### Calculated outward shift of the neighbours and defect formation energy of point defects in crystals that contain bismuth

Here you will find 13 point defects in crystals that contain bismuth, each with its outward shift of the neighbours and defect formation energy. None of these values are measured. They come from MACE-MPA-0+D3(BJ) calculations run in MACE 0.3.16.

| crystal | crystal structure | defect | mean outward shift of neighbours (Å) | defect formation energy (eV) |
|---|---|---|---|---|
| BiTeI | P3m1 | I-on-Te antisite, cell of 27 atoms | 0.164 | −0.3 |
| In2BiSb | R3m | Sb-on-Bi antisite, +0.8% biaxial strain in the (0001) plane, cell of 28 atoms | −0.063 | −0.3 |
| BiSb5Te9 | Cm | Sb-on-Te antisite (site 9 of 9), cell of 30 atoms | −0.060 | 0.7 |
| BiSbTe2S | Cm | Sb vacancy (3-fold site), cell of 29 atoms | 0.384 | 1.3 |
| BiSb3Te5Se | Cm | Sb vacancy (site 2 of 3), cell of 29 atoms | −0.027 | 1.3 |
| InBi4SbTe9 | P1 | Te vacancy (site 4 of 9), cell of 29 atoms | −0.013 | 1.4 |
| Bi3Te2Se | P3m1 | Bi vacancy (site 4 of 6), cell of 35 atoms | 0.021 | 1.5 |
| Bi4Te3 | R-3m | Te vacancy (3-fold site), cell of 27 atoms | −0.494 | 1.6 |
| SrMg2Bi2 | P-3m1 | Mg-on-Sr antisite, cell of 30 atoms | −0.119 | 2.2 |
| BiSI | Pnma | I-on-Bi antisite, cell of 24 atoms | 0.186 | 2.4 |
| Bi2SeO2 | I4/mmm | O vacancy, cell of 24 atoms | 0.192 | 3.4 |
| LiRuBi2O6 | P2_1/c | Li vacancy, cell of 39 atoms | 0.082 | 3.8 |
| Sc2BiClO4 | P4/mmm | Cl vacancy, cell of 31 atoms | −0.033 | 4.1 |

The 3 crystals that contain oxygen have a mean defect formation energy of 3.8 eV. The others have a mean of 1.2 eV. Within this set, there is no clear link between outward shift of the neighbours and defect formation energy.